## Computed formation energy, mean nearest-neighbour distance and density of crystals that contain antimony

This table lists formation energy, mean nearest-neighbour distance and density for 9 crystals that contain antimony. All values were calculated with PBEsol in CP2K.

\begin{tabular}{lrrrr}
\hline
crystal & structure & formation energy (eV/atom) & mean nearest-neighbour distance (Å) & density (g/cm³) \\
\hline
InBSbN & R3m & 0.096 & 1.8995 & 6.179 \\
WSbO4 & I4\_1/a & -1.570 & 1.9284 & 7.655 \\
Al3SbAsP & P3m1 & -0.289 & 2.4706 & 3.474 \\
In4Sb2AsP & Pm & -0.122 & 2.6581 & 5.377 \\
La2CuAgSb4 & P-4m2 & -0.707 & 2.9930 & 7.588 \\
BaHfAg2Sb4 & P4mm & -0.344 & 3.0003 & 8.123 \\
Pb2SbBr & P3m1 & -0.343 & 3.1204 & 6.597 \\
Bi3Sb4I3 & C2/m & -0.058 & 3.1436 & 6.941 \\
La4Bi3Sb & Pm-3m & -1.091 & 3.2876 & 7.619 \\
\hline
\end{tabular}

The formation energy ranges from -1.570 eV/atom for WSbO4 to 0.096 eV/atom for InBSbN. Crystals with a higher formation energy mostly have a lower density. InBSbN and Al3SbAsP run against this tendency. The formation energy of InBSbN is higher, at 0.096 eV/atom against -0.289 eV/atom. Yet its density is higher, at 6.179 g/cm³ against 3.474 g/cm³.